Table of distance to the site's neighbours and change in volume per atom for point defects in crystals that contain aluminium

What follows is a table of distance to the site's neighbours and change in volume per atom for 14 point defects in crystals that contain aluminium, computed with the unnamed plane-wave code at the PBE level.

\begin{tabular}{lrrrr}
\hline
crystal & crystal structure & defect & mean distance to neighbours (Å) & change in volume (\%) \\
\hline
AlGaIn2O6 & P-6m2 & Sn-doped, cell of 30 atoms & 2.137 & 1.3 \\
Mn2AlAs & P2\_1 & 12.5\% Si & 2.699 & -0.8 \\
TiAl2 & Cmmm & Mo-doped, cell of 36 atoms & 2.829 & -0.5 \\
AlCo & CsCl type & 25\% Zn & 2.474 & 0.5 \\
Al3Ga2 & C2/m & Zn-doped, cell of 30 atoms & 2.880 & -0.7 \\
Al2GaIn3Sb6 & P-4m2 & Ge-doped, cell of 24 atoms & 2.760 & -0.7 \\
Al7As5P2 & R3m & Sn-doped, cell of 56 atoms & 2.640 & 0.7 \\
YAlGaN3 & Cm & Zn-doped, cell of 36 atoms & 2.047 & 0.8 \\
AlGaIn2Sb4 & Cm & Hg-doped, cell of 32 atoms & 2.817 & 0.6 \\
Al4Cu15 & P4/mmm & 6.67\% Li & 2.627 & 0.5 \\
GaAlP2 & P-4m2 & Cd-doped, cell of 32 atoms & 2.525 & 1.3 \\
AlGa5N6 & P3m1 & Cd-doped, cell of 48 atoms & 2.166 & 1.5 \\
AlIn2As3 & P3m1 & Ge-doped, cell of 48 atoms & 2.634 & -0.1 \\
AlGaPN & P3m1 & 12.5\% O, +0.8\% biaxial strain in the (0001) plane & 2.165 & -0.1 \\
\hline
\end{tabular}

- A larger distance to the site's neighbours mostly goes together with a smaller change in volume per atom in this set, with some exceptions.
- One departure from this trend is Sn-doped Al7As5P2: its distance to the site's neighbours of 2.640 Å is larger than that of AlGaPN with 12.5% O (2.165 Å), yet its change in volume per atom, 0.7 %, is larger than the −0.1 % of AlGaPN with 12.5% O.
- Averaged over the 3 crystals that contain nitrogen, the distance to the site's neighbours is 2.126 Å. For the remaining crystals the mean is 2.638 Å.